# Calculated net spin moment per atom and volume per atom of crystals that contain silicon

The net spin moment per atom and volume per atom of 15 crystals that contain silicon were calculated with PBE+U in VASP, and the results are collected in the following table. Note that the column for the mean atomic mass comes from the formula alone and not from the calculations.

<table>
<tr><th>crystal</th><th>net moment per atom (μB)</th><th>mean atomic mass (u)</th><th>volume per atom (Å³)</th></tr>
<tr><td>Gd2Si2O7 (C2/m)</td><td>1.273</td><td>43.88</td><td>13.83</td></tr>
<tr><td>Ba3CoSi2O8 (P-3m1)</td><td>0.000</td><td>46.79</td><td>14.56</td></tr>
<tr><td>Sr3FeSi5O14 (P1)</td><td>0.174</td><td>29.70</td><td>12.93</td></tr>
<tr><td>K2CrSiO5 (Pmmn)</td><td>0.222</td><td>26.47</td><td>14.24</td></tr>
<tr><td>Gd2Fe2CoSi9 (Cmcm)</td><td>1.038</td><td>52.71</td><td>14.53</td></tr>
<tr><td>CrTlSi2O6 (C222)</td><td>0.000</td><td>40.85</td><td>16.00</td></tr>
<tr><td>Li2MnSiO4 (Pmn2_1)</td><td>0.000</td><td>20.11</td><td>10.88</td></tr>
<tr><td>EuMnSi2O6 (C2/c)</td><td>0.000</td><td>35.91</td><td>12.56</td></tr>
<tr><td>Ba2NiSi2O7 (P2_12_12)</td><td>0.167</td><td>41.79</td><td>15.59</td></tr>
<tr><td>Zn2Cr2SiO7 (P-42_1m)</td><td>0.000</td><td>31.24</td><td>13.45</td></tr>
<tr><td>FeNi3Si2O8 (Pmc2_1)</td><td>0.000</td><td>29.72</td><td>10.69</td></tr>
<tr><td>Na2CrSiO5 (Pmmn)</td><td>0.222</td><td>22.90</td><td>12.05</td></tr>
<tr><td>NaMnSiO4 (Pnma)</td><td>0.571</td><td>24.29</td><td>11.53</td></tr>
<tr><td>Gd3Zn2Si3 (Cmcm)</td><td>2.835</td><td>85.85</td><td>20.34</td></tr>
<tr><td>Eu2Cu5Si8 (P-3m1)</td><td>0.948</td><td>56.42</td><td>17.10</td></tr>
</table>

There is a general tendency for the volume per atom to be larger in crystals whose mean atomic mass is higher, even if not every pair follows it. One exception is EuMnSi2O6 compared with K2CrSiO5. Its mean atomic mass of 35.91 u exceeds the 26.47 u of K2CrSiO5, while its volume per atom of 12.56 Å³ is smaller than the 14.24 Å³ of K2CrSiO5.

It should be kept in mind that such calculations cannot tell us whether every one of these crystals can be made. Some are known only on paper.